Calculations with rSCAN in VASP were carried out for 9 crystals that contain aluminium, and the resulting band gaps are tabulated below. Prior to these calculations, each crystal structure was relaxed with PBEsol. No calculation is needed for the mean atomic mass, which is determined by the formula of each crystal.

| crystal | structure | mean atomic mass (u) | band gap (eV) |
|---|---|---|---|
| AlAg6Sb | Pmm2 | 99.5 | 0.0 |
| Al10Co2Cu2Ir | P4mm | 47.1 | 0.0 |
| AlIn3N4 | Cm | 53.4 | 0.8 |
| InAlSb2 | P-4m2 | 96.3 | 1.0 |
| AlInAs2 | R3m | 72.9 | 1.1 |
| ScAlBi2O6 | P-6m2 | 58.6 | 1.6 |
| Al2AsP | R3m | 40.0 | 1.7 |
| YAl3N4 | Pm-3m | 28.2 | 2.2 |
| KAlAgF5 | Pmmm | 33.6 | 3.7 |

The band gap and the mean atomic mass are seen to move in opposite directions in most cases, so that crystals with a larger band gap tend to show a lower mean atomic mass. The trend does not hold for AlInAs2 and Al10Co2Cu2Ir: although AlInAs2 has the larger band gap of the two (1.1 eV against 0.0 eV), its mean atomic mass of 72.9 u is higher than the 47.1 u of Al10Co2Cu2Ir.

Whether all of these crystals can actually be made is not shown by calculations of this kind, and some exist only on paper.